Calculated distance to the site's neighbours and density of states near the Fermi level for a set of point defects in crystals that contain aluminium

For 7 point defects in crystals that contain aluminium, the distance to the site's neighbours and density of states near the Fermi level were computed with r2SCAN in the unnamed plane-wave code. The table shows them.

\begin{tabular}{lrrrr}
\hline
crystal & crystal structure & defect & mean distance to neighbours (Å) & DOS within 0.4 eV of the Fermi level (states/eV per atom) \\
\hline
Al2InBSb4 & R3m & Be-doped, cell of 32 atoms & 2.57 & 0.10 \\
AlPd & P2\_13 & Ge-doped, cell of 32 atoms & 2.61 & 0.21 \\
AlAs & NiAs type & Ge-doped, cell of 72 atoms & 2.64 & 0.21 \\
Al6Ni3PtRu2 & P4/mmm & Fe-doped, cell of 48 atoms & 2.69 & 0.38 \\
Al3Ir & P6\_3/mmc & 12.5\% Pt & 2.69 & 0.21 \\
Al3NiCuPt & R3m & 14.3\% Pb & 2.73 & 0.47 \\
Ti2AlC & P6\_3/mmc & 5.56\% Sn & 3.02 & 0.37 \\
\hline
\end{tabular}

Al3NiCuPt with 14.3% Pb has the highest density of states near the Fermi level in the table (0.47 states/eV per atom). The lowest density of states near the Fermi level belongs to Be-doped Al2InBSb4 (0.10 states/eV per atom). On the whole, the density of states near the Fermi level is higher where the distance to the site's neighbours is larger. Compare Ti2AlC with 5.56% Sn with Fe-doped Al6Ni3PtRu2: distance to the site's neighbours 3.02 Å against 2.69 Å, density of states near the Fermi level 0.37 states/eV per atom against 0.38 states/eV per atom. The distance to the site's neighbours of Ti2AlC with 5.56% Sn is larger, and still its density of states near the Fermi level is lower.